# Calculated effective electron mass and minimum direct gap of single layers

In the table below are the effective electron mass and minimum direct gap of 12 single layers. These values were not taken from elsewhere but calculated by us with PBEsol in FLEUR. Before these calculations, the crystal structures had been relaxed with r2SCAN.

```
crystal    electron mass (mₑ)  minimum direct gap (eV)
CaI2                      0.6                     4.36
AlCl3                     1.3                     5.56
ScGeBiS4                  0.3                     1.33
CdF2                      0.5                     3.84
CdCl2                     0.5                     3.89
PdS2                      0.8                     1.65
PbI2                      0.3                     2.79
AlN                       0.5                     3.72
BN                        0.9                     4.65
GaInS2                    0.2                     1.95
ScGeBiSe4                 0.2                     1.14
GaInSe2                   0.2                     1.56
```

In most cases, the crystals whose minimum direct gap is larger are also those whose effective electron mass is larger. The comparison between CdF2 and PdS2 runs the other way. Although the minimum direct gap of CdF2 is larger, at 3.84 eV against 1.65 eV, its effective electron mass is smaller, at 0.5 mₑ against 0.8 mₑ. For the rest of the table the mean minimum direct gap is 3.50 eV, whereas for the 3 crystals that contain sulfur it is 1.64 eV.